Ionisation energy and minimum direct gap of films with (110) faces

All values in the following table come from HSE06+D3(BJ) calculations in VASP 6.6.1 and give the ionisation energy and minimum direct gap of 11 films with (110) faces. These calculations start from structures that had already been relaxed with PBE.

<table>
<tr><th>crystal</th><th>crystal structure</th><th>film</th><th>ionisation energy (eV)</th><th>minimum direct gap (eV)</th></tr>
<tr><td>KBH4(110)</td><td>F-43m</td><td>11.9 Å</td><td>7.39</td><td>6.4</td></tr>
<tr><td>CsCl(110)</td><td>rock salt</td><td>7.5 Å</td><td>6.23</td><td>5.0</td></tr>
<tr><td>CuCl(110)</td><td>zinc blende</td><td>9.6 Å</td><td>6.47</td><td>2.7</td></tr>
<tr><td>AlAs(110)</td><td>zinc blende</td><td>12.2 Å</td><td>5.81</td><td>2.3</td></tr>
<tr><td>SrTe(110)</td><td>rock salt</td><td>11.9 Å</td><td>4.54</td><td>2.2</td></tr>
<tr><td>Al5As3P2(110)</td><td>–</td><td>10 Å, P at the surface</td><td>5.87</td><td>2.0</td></tr>
<tr><td>Al5Sb2As3(110)</td><td>–</td><td>10 Å, Sb at the surface</td><td>5.19</td><td>1.7</td></tr>
<tr><td>LuN(110)</td><td>rock salt</td><td>10.1 Å</td><td>3.67</td><td>1.6</td></tr>
<tr><td>InSb(110)</td><td>zinc blende</td><td>9.3 Å</td><td>4.95</td><td>1.3</td></tr>
<tr><td>InAs(110)</td><td>zinc blende</td><td>13.1 Å</td><td>5.24</td><td>1.1</td></tr>
<tr><td>HgSe(110)</td><td>zinc blende</td><td>19.9 Å</td><td>5.80</td><td>0.5</td></tr>
</table>

KBH4(110) shows the largest minimum direct gap in this set, 6.4 eV, and HgSe(110) the smallest, 0.5 eV. As a rule of thumb for this table, a larger minimum direct gap goes along with a higher ionisation energy, though not in every case. One exception to this is SrTe(110), which has a larger minimum direct gap than HgSe(110) (2.2 eV against 0.5 eV), yet its ionisation energy of 4.54 eV is lower than the 5.80 eV of HgSe(110).